In this example, UPET and PET-OMat-S were used to calculate the shear modulus, formation energy and bulk modulus for 14 crystals of three elements, and the results are collected in the table below.

```
crystal    structure  shear modulus (GPa)  formation energy (eV/atom)  bulk modulus (GPa)
InAgSe2       Pmn2_1                   12                       -0.37                40.6
GeSn2C            Pm                   16                        0.49                38.7
Ba2SiGe3      C222_1                   19                       -0.46                38.9
CaEuAl8         Cmmm                   22                       -0.25                56.6
Pb3Se2S         C2/m                   24                       -0.56                47.5
InPtSn         P-4m2                   25                       -0.48                89.5
Cd3Cu7Ag2      P-4m2                   29                        0.07               101.2
Co2NiTe4      spinel                   31                       -0.21                86.0
Al4Pt3Ir          Pm                   46                       -0.88               138.5
NbAl10Co         R-3                   54                       -0.16               100.8
Fe2CoPt         Pmmm                   55                       -0.10               184.8
Mn2Fe2Ni        I4mm                   58                        0.05               124.9
NbVNi4          Pmmn                   74                       -0.21               195.7
VFe2N3         P-3m1                  116                       -0.21               173.3
```

Within this table, knowing the formation energy of a crystal does not help to predict its shear modulus in any clear way. Splitting the table into two groups helps. Those that contain platinum, 3 crystals in all, average -0.49 eV/atom in formation energy, compared with -0.17 eV/atom for the rest. Among these crystals, GeSn2C has the highest formation energy (0.49 eV/atom). The lowest value, -0.88 eV/atom, is found for Al4Pt3Ir.